The table lists maximum zone-centre phonon frequency without LO shift and band gap for 15 crystals that contain oxygen, calculated with PBEsol in the unnamed plane-wave code.

```json
[
  {"crystal": "Ag2O (antifluorite)", "max. phonon at Γ, no LO shift (cm⁻¹)": 109, "band gap (eV)": 0.000},
  {"crystal": "Sr3InO (Pm-3m)", "max. phonon at Γ, no LO shift (cm⁻¹)": 220, "band gap (eV)": 0.000},
  {"crystal": "Ba2ScRuO6 (Fm-3m)", "max. phonon at Γ, no LO shift (cm⁻¹)": 754, "band gap (eV)": 0.000},
  {"crystal": "Cu2O (antifluorite)", "max. phonon at Γ, no LO shift (cm⁻¹)": 101, "band gap (eV)": 0.000},
  {"crystal": "BaTi2PbO6 (Pmm2)", "max. phonon at Γ, no LO shift (cm⁻¹)": 765, "band gap (eV)": 1.862},
  {"crystal": "BaTiO3 (Amm2)", "max. phonon at Γ, no LO shift (cm⁻¹)": 518, "band gap (eV)": 2.146},
  {"crystal": "BaTiO3 (R3m)", "max. phonon at Γ, no LO shift (cm⁻¹)": 517, "band gap (eV)": 2.317},
  {"crystal": "BaHfAl2O6 (R32)", "max. phonon at Γ, no LO shift (cm⁻¹)": 751, "band gap (eV)": 3.216},
  {"crystal": "SrZrAl2O6 (R32)", "max. phonon at Γ, no LO shift (cm⁻¹)": 780, "band gap (eV)": 3.574},
  {"crystal": "NaIO3 (P6_3)", "max. phonon at Γ, no LO shift (cm⁻¹)": 793, "band gap (eV)": 3.786},
  {"crystal": "KIO3 (P6_3)", "max. phonon at Γ, no LO shift (cm⁻¹)": 803, "band gap (eV)": 4.454},
  {"crystal": "HfO2 (P4_2/nmc)", "max. phonon at Γ, no LO shift (cm⁻¹)": 663, "band gap (eV)": 4.570},
  {"crystal": "SiO2 (C222_1)", "max. phonon at Γ, no LO shift (cm⁻¹)": 1234, "band gap (eV)": 5.592},
  {"crystal": "SiO2 (I-42d)", "max. phonon at Γ, no LO shift (cm⁻¹)": 1102, "band gap (eV)": 5.814},
  {"crystal": "CO2 (P4_12_12)", "max. phonon at Γ, no LO shift (cm⁻¹)": 1246, "band gap (eV)": 6.592}
]
```

A higher maximum zone-centre phonon frequency without LO shift mostly goes with a larger band gap. Compare Ba2ScRuO6 with BaTiO3 (R3m): the maximum zone-centre phonon frequency without LO shift of Ba2ScRuO6 is higher at 754 cm⁻¹ (against 517 cm⁻¹), but its band gap of 0.000 eV is smaller than the 2.317 eV of BaTiO3 (R3m). Compare also BaTi2PbO6 with HfO2: the higher maximum zone-centre phonon frequency without LO shift belongs to BaTi2PbO6 at 765 cm⁻¹, against 663 cm⁻¹ for HfO2, yet BaTi2PbO6 has the smaller band gap, 1.862 eV against 4.570 eV. The crystals Ba2ScRuO6 and BaHfAl2O6 have nearly the same maximum zone-centre phonon frequency without LO shift, 754 cm⁻¹ and 751 cm⁻¹, but clearly different band gaps, 0.000 eV and 3.216 eV.